**Exercise on point defects in crystals that contain hafnium: distance to the site's neighbours and density of states near the Fermi level**

Using VASP at the r2SCAN level, we computed the distance to the site's neighbours and density of states near the Fermi level of 13 point defects in crystals that contain hafnium. The table collects these results.

\begin{tabular}{lrrrr}
\hline
crystal & crystal structure & defect & mean distance to neighbours (Å) & DOS within 0.4 eV of the Fermi level (states/eV per atom) \\
\hline
HfTa2C3 & P2/m & 12.5\% Nb & 2.272 & 0.28 \\
Hf5Al2C3 & R-3m & Cd-doped, cell of 30 atoms & 3.166 & 0.30 \\
Hf2InC & P6\_3/mmc & 6.25\% Ta & 2.195 & 0.25 \\
ZrHfN2 & P4/mmm & H-doped, cell of 32 atoms & 2.250 & 0.29 \\
Hf3TiC2N2 & R3m & 16.7\% Zr & 2.298 & 0.26 \\
Hf2Ta2CN3 & P-6m2 & Zr-doped, cell of 32 atoms & 2.294 & 0.30 \\
HfTeS & – & 25\% Br, sheet & 2.794 & 0.35 \\
Hf3Ge2 & P4/mbm & Mo-doped, cell of 30 atoms & 2.738 & 0.53 \\
Hf3CN2 & P6\_322 & 8.33\% Se & 2.492 & 0.24 \\
Hf2Ag & I4/mmm & 10\% Sc & 3.087 & 0.45 \\
HfSi & Pnma & 25\% Nb & 2.700 & 0.34 \\
HfTiN2 & P-3m1 & 25\% C & 2.239 & 0.28 \\
Zr2Hf2CN3 & R3m & 16.7\% O & 2.310 & 0.30 \\
\hline
\end{tabular}

Compare the density of states near the Fermi level with the distance to the site's neighbours: where one is higher, the other is usually larger too. Compare H-doped ZrHfN2 with Hf3CN2 with 8.33% Se. Although H-doped ZrHfN2 has the higher density of states near the Fermi level of the two (0.29 states/eV per atom against 0.24 states/eV per atom), its distance to the site's neighbours of 2.250 Å is smaller than the 2.492 Å of Hf3CN2 with 8.33% Se. Among the crystals that contain carbon, 7 in number, the density of states near the Fermi level averages 0.28 states/eV per atom. The other crystals average 0.37 states/eV per atom.